Films that contain silicon: density of states near the Fermi level and work function

Calculations with r2SCAN in the unnamed code gave the density of states near the Fermi level and work function of 8 films that contain silicon. The table shows the results. These calculations start from structures relaxed beforehand with LDA.

```
crystal             crystal structure    film  DOS within 0.2 eV of the Fermi level (states/eV per atom)  work function (eV)
Pd2Si(10-10)                    P-62m  22.2 Å                                                       0.20               4.732
Si3Ge3Sn2C2(11-20)                R3m   7.4 Å                                                       0.25               4.523
SiGe2C(11-20)                     R3m   8.8 Å                                                       0.26               4.592
NiPdSi2(010)                   P2_1/m  10.1 Å                                                       0.34               4.849
Pt2SiGe(010)                   Pmc2_1  11.9 Å                                                       0.38               4.667
NiSiAs(110)              half-Heusler   9.9 Å                                                       0.43               4.798
TiCoNiSi6(100)                   I4mm   5.4 Å                                                       0.44               4.688
WSiGe(010)                       Cmmm   4.0 Å                                                       0.91               4.516
```

We find no clear link between the density of states near the Fermi level and the work function here.